We calculated mean nearest-neighbour distance, lattice parameter c and formation energy for 6 crystals of space group P-3. The method was SevenNet-l3i5, and the program was SevenNet 0.13.0.

```
crystal       mean nearest-neighbour distance (Å)  c (Å)  formation energy (eV/atom)
BaSc2Si2O8                                   1.78  8.289                      -3.123
BaGa2Si2O8                                   1.75  8.144                      -2.547
SrGa2Ge2O8                                   1.83  8.021                      -2.002
BaAl2Si2O8                                   1.74  7.950                      -3.027
SrAl2Ge2O8                                   1.81  7.882                      -2.469
CaMg4PbS6O24                                 1.60  7.543                      -1.914
```

For the formation energy, BaSc2Si2O8 marks the low end of the table and CaMg4PbS6O24 the high end. On the whole, the lattice parameter c drops as the formation energy rises. One exception involves BaGa2Si2O8 and BaAl2Si2O8. Of the two, BaGa2Si2O8 has the higher formation energy, -2.547 eV/atom to -3.027 eV/atom. Its lattice parameter c, at 8.144 Å, is larger than the 7.950 Å of BaAl2Si2O8. The 3 crystals that contain silicon have a mean formation energy of -2.899 eV/atom. The others average -2.128 eV/atom.